In the table below are the work function, density of states near the Fermi level, mean nearest-neighbour distance and surface energy of 8 films that contain silicon. These values were not taken from elsewhere but calculated by us with PBE in Quantum ESPRESSO.

| crystal | crystal structure | film | work function (eV) | DOS within 0.2 eV of the Fermi level (states/eV per atom) | mean nearest-neighbour distance (Å) | surface energy (J/m²) |
|---|---|---|---|---|---|---|
| LaIrSi3(100) | I4mm | 8.6 Å | 4.0 | 0.477 | 2.53 | 1.223 |
| CaMnSi(100) | P4/nmm | 9.8 Å | 3.4 | 0.792 | 2.55 | 1.234 |
| LaPd2Si2(100) | I4/mmm | 4.3 Å | 3.9 | 0.768 | 2.53 | 1.300 |
| ZrHfSi4(100) | Pmma | 5.5 Å | 4.3 | 0.480 | 2.54 | 1.622 |
| TiPtSi2(100) | Pmn2_1 | 5.4 Å | 4.4 | 0.949 | 2.48 | 1.694 |
| ZrTiSi4(110) | F222 | 4.3 Å | 3.6 | 0.463 | 2.48 | 1.740 |
| NiMoSi(110) | half-Heusler | 9.9 Å | 4.8 | 1.079 | 2.38 | 1.743 |
| Ti2CoNiSi2(100) | Pmn2_1 | 7.3 Å | 4.4 | 1.081 | 2.35 | 2.565 |

Of all the entries, Ti2CoNiSi2(100) shows the highest surface energy, namely 2.565 J/m², and LaIrSi3(100) the lowest, namely 1.223 J/m². The table suggests that a larger mean nearest-neighbour distance goes, more often than not, with a lower surface energy. The comparison between ZrHfSi4(100) and LaIrSi3(100) runs the other way. Although the mean nearest-neighbour distance of ZrHfSi4(100) is larger, at 2.54 Å against 2.53 Å, its surface energy is higher, at 1.622 J/m² against 1.223 J/m². The 3 crystals that contain titanium have a mean surface energy of 2.000 J/m², against 1.424 J/m² for the remaining ones.